Here we have 12 crystals of three elements. For each one the table gives the volume per atom and formation energy. These are calculated values, from PBEsol runs in VASP.

```
crystal   structure  volume per atom (Å³)  formation energy (eV/atom)
Sn6Te5Se       P2/m                30.294                     -0.3113
AlIn5As6      P-4m2                27.278                     -0.2252
Y5AlP6        P-6m2                25.988                     -1.1219
Eu2ZnAl3       R-3m                20.498                     -0.4227
HfPdGe       P4/nmm                17.591                     -0.3641
SiGe3O8          C2                14.717                     -1.9861
CrTeO6         P4mm                12.882                     -1.0935
Y3AlO6       Cmc2_1                12.837                     -3.5600
RuSbO3         P4mm                12.387                     -0.8540
NbIn2Ni9     P4/mmm                12.249                     -0.2000
ZnPb2H6      I4/mmm                11.169                      0.3439
B7PN6         I-4m2                 6.555                     -1.0077
```

Now compare formation energy and volume per atom. In this table there is no clear relation between them. In this table, 4 crystals contain aluminium. Their mean volume per atom is 21.650 Å³. The remaining crystals average 14.731 Å³.